The numbers below are calculated, not measured: density and mean nearest-neighbour distance for 12 crystals that contain gallium, obtained with PBEsol in VASP 6.6.1. The mean atomic mass isn't a calculated result. It follows directly from the chemical formula.

```
crystal        structure  density (g/cm³)  mean nearest-neighbour distance (Å)  mean atomic mass (u)
GaPt2W           Heusler           17.431                                 2.71                   161
HfGa2           I4_1/amd           10.438                                 2.75                   106
Ga3InSb4           Pm-3m            6.922                                 2.90                   101
GaInTe5              I-4            6.159                                 2.74                   118
GaAgSeS              P-4            5.316                                 2.39                    72
Al3GaIn2Sb6         P3m1            4.972                                 2.69                    93
Al5Ga3In2Sb10         Pm            4.941                                 2.67                    90
Ga2Sb3As2P3          R3m            4.661                                 2.49                    75
GaB2SbP2            P3m1            4.624                                 2.11                    46
Al4Ga3As6N           R3m            4.412                                 2.34                    56
Al3Ga2BN6             Cm            4.389                                 1.79                    26
AlGa4P3N2            R3m            4.361                                 2.13                    43
```

Looking down the columns, crystals with a higher mean atomic mass usually also show a higher density. Compare Al5Ga3In2Sb10 with GaAgSeS. Although Al5Ga3In2Sb10 has the higher mean atomic mass, 90 u against 72 u, its density of 4.941 g/cm³ is lower than that of GaAgSeS, 5.316 g/cm³. Al5Ga3In2Sb10 is less dense than GaAgSeS despite having heavier atoms. With a volume per atom of 30.10 Å³ against 22.54 Å³, the extra room explains the difference. Splitting the table helps here: 5 crystals contain aluminium, with a mean density of 4.615 g/cm³, while the others average 7.936 g/cm³. The density ranges from 4.361 g/cm³ for AlGa4P3N2 up to 17.431 g/cm³ for GaPt2W.